Survey of elastic constant C13 and entropy at 298 K across crystals of three elements

Listed below are 11 crystals of three elements together with their elastic constant C13 and entropy at 298 K, each obtained from a PBEsol calculation in VASP.

<table>
<tr><th>crystal</th><th>structure</th><th>C13 (GPa)</th><th>entropy at 298 K (J/(K·mol of atoms))</th></tr>
<tr><td>K2PdBr4</td><td>P4/mmm</td><td>6.6</td><td>46.38</td></tr>
<tr><td>CsBiSe2</td><td>R-3m</td><td>24.8</td><td>48.91</td></tr>
<tr><td>SrCd2Sb2</td><td>P-3m1</td><td>25.5</td><td>47.95</td></tr>
<tr><td>HgCdTe2</td><td>R3m</td><td>28.2</td><td>50.01</td></tr>
<tr><td>LiGaSe2</td><td>I-42d</td><td>34.2</td><td>33.00</td></tr>
<tr><td>MgCdSe2</td><td>R3m</td><td>34.8</td><td>37.82</td></tr>
<tr><td>GaInAs2</td><td>P-4m2</td><td>46.8</td><td>36.28</td></tr>
<tr><td>CaRh2Ge2</td><td>I4/mmm</td><td>74.5</td><td>31.71</td></tr>
<tr><td>LuTiN2</td><td>P4/mmm</td><td>96.7</td><td>20.55</td></tr>
<tr><td>YRu2P2</td><td>I4/mmm</td><td>102.5</td><td>26.15</td></tr>
<tr><td>TiAlN2</td><td>I-42d</td><td>169.1</td><td>14.98</td></tr>
</table>

There is a general tendency for the entropy at 298 K to be lower where the elastic constant C13 is higher, although the pattern is not strict. HgCdTe2 and K2PdBr4 illustrate an exception: the elastic constant C13 of HgCdTe2 (28.2 GPa) is higher than that of K2PdBr4 (6.6 GPa), but the entropy at 298 K of HgCdTe2 (50.01 J/(K·mol of atoms)) is higher than that of K2PdBr4 (46.38 J/(K·mol of atoms)).